This table reports calculated change in volume per atom and distance to the site's neighbours for 17 point defects in crystals that contain ruthenium. The calculations used MACE-MPA-0 in MACE 0.3.16.

| crystal | crystal structure | defect | change in volume (%) | mean distance to neighbours (Å) |
|---|---|---|---|---|
| RuSn2 | I4/mcm | Ir-doped, cell of 24 atoms | 0.176 | 2.8348 |
| Ta3Ru | P4/mmm | Au-doped, cell of 32 atoms | 0.574 | 2.8318 |
| Zr4Pt3RuSi4 | Pm | Bi-doped, cell of 24 atoms | 3.568 | 2.8582 |
| Ru2SiGe | P2_1 | Rh-doped, cell of 32 atoms | -0.127 | 2.7577 |
| Ru4Si3Ge | R3 | 12.5% Mn | -1.010 | 2.6947 |
| RuO2 | P4_2/mnm | S-doped, cell of 24 atoms | 2.799 | 2.1311 |
| ThRu2 | I4_1/amd | 12.5% Ba, +1% biaxial strain in the (001) plane | 1.073 | 3.2963 |
| Al3Ru2 | I4/mmm | Zn-doped, cell of 25 atoms | 0.227 | 2.8086 |
| LaSc2RuO6 | R3 | P-doped, cell of 40 atoms | 2.272 | 2.4578 |
| BaRuO3 | R-3m | Se-doped, cell of 30 atoms | 5.635 | 2.3837 |
| NbAlRu2 | Heusler | Fe-doped, cell of 32 atoms | -0.631 | 2.6434 |
| Al2CoRu | R-3m | Fe-doped, cell of 32 atoms | 0.211 | 2.7000 |
| Al4CuRu | R-3m | 6.25% Zn | -0.397 | 2.7812 |
| HfIrRu2O8 | Immm | As-doped, cell of 24 atoms | 4.505 | 2.3312 |
| Sr2RuO4 | I4/mmm | Fe-doped, cell of 35 atoms | 0.538 | 2.0276 |
| Al7Ni6Ru | P4/mmm | 16.7% Fe | -0.415 | 2.6508 |
| Co2Ni2Ru | R-3m | 25% Mn | -0.060 | 2.5514 |

In this set, change in volume per atom and distance to the site's neighbours do not appear to be related in any clear way. With 5.635 %, Se-doped BaRuO3 shows the largest change in volume per atom of the crystals listed, whereas Ru4Si3Ge with 12.5% Mn shows the smallest change in volume per atom, -1.010 %.